Table of maximum atomic spin moment, work function and surface energy for films with (11-20) faces

SIESTA 5.4.2 was used with PBEsol to calculate the maximum atomic spin moment, work function and surface energy of 9 films with (11-20) faces. The table gives the results.

```
crystal,crystal structure,film,max. spin moment of an atom (μB),work function (eV),surface energy (J/m²)
MnTe(11-20),NiAs type,6.2 Å,4.046,4.32,0.8
FeNiPt(11-20),P3m1,6.6 Å,3.110,4.49,2.6
CoNiPt(11-20),P3m1,6.5 Å,2.010,4.61,2.6
CoNiCu(11-20),P3m1,3.7 Å,1.960,4.14,2.9
CoCuAg(11-20),P3m1,4.0 Å,1.942,4.30,1.8
CoCu(11-20),WC type,3.7 Å,1.930,4.45,2.7
CoAg(11-20),R-3m,5.3 Å,1.902,4.08,1.7
Co2RhRu2(11-20),R3m,6.5 Å,1.689,4.31,3.1
CoRu(11-20),R-3m,3.9 Å,1.561,4.06,3.3
```

Where the work function is larger, the maximum atomic spin moment is mostly larger too. CoNiPt(11-20) is an exception. Its work function is larger than that of MnTe(11-20), 4.61 eV against 4.32 eV. Yet its maximum atomic spin moment is smaller, 2.010 μB against 4.046 μB. With 4.32 eV and 4.30 eV, the work function of MnTe(11-20) and CoCuAg(11-20) is nearly the same. The maximum atomic spin moment of MnTe(11-20) is 4.046 μB, that of CoCuAg(11-20) is 1.942 μB. In work function, CoNiPt(11-20) leads the table with 4.61 eV. CoRu(11-20) comes last with 4.06 eV.